**Crystals that contain oxygen: minimum direct gap, longitudinal speed of sound and Young's modulus**

Below are the minimum direct gap, longitudinal speed of sound and Young's modulus of 14 crystals that contain oxygen. All values were calculated with PBEsol using VASP.

| crystal | minimum direct gap (eV) | longitudinal speed of sound (km/s) | Young's modulus (GPa) |
|---|---|---|---|
| NaYSO (Pmm2) | 1.95 | 3.78 | 20.13 |
| OsSnO (Pmn2_1) | 0.24 | 3.37 | 106.77 |
| SiSn3O8 (Immm) | 1.39 | 7.13 | 236.09 |
| Rb2KVO8 (I-42m) | 1.29 | 3.86 | 37.55 |
| CsLiTa2O6 (Fm-3m) | 2.04 | 6.90 | 303.51 |
| AlInO3 (R-3) | 2.80 | 7.32 | 237.20 |
| LaClO (P4/nmm) | 3.96 | 4.84 | 98.99 |
| BiPO4 (I4_1/a) | 3.70 | 5.19 | 92.91 |
| NaYO2 (R-3m) | 4.37 | 6.11 | 139.09 |
| MgZnCdO3 (P2_1/m) | 1.11 | 6.06 | 160.11 |
| TiSnO4 (Cmmm) | 1.68 | 7.77 | 257.29 |
| ZrTi2SiO8 (Cmmm) | 1.83 | 9.15 | 303.07 |
| HfSi2SnO8 (I-4m2) | 2.87 | 7.51 | 259.72 |
| Zn3CdO4 (P-43m) | 0.23 | 5.40 | 87.04 |

In most cases, the crystals whose Young's modulus is higher also have a higher longitudinal speed of sound. Not every pair follows this. For OsSnO, the Young's modulus is higher than for Zn3CdO4 (106.77 GPa against 87.04 GPa), but the longitudinal speed of sound is lower (3.37 km/s against 5.40 km/s). Longitudinal speed of sound averages 7.93 km/s among the 3 crystals that contain silicon and 5.51 km/s among the others. Longitudinal speed of sound ranges from 3.37 km/s for OsSnO to 9.15 km/s for ZrTi2SiO8.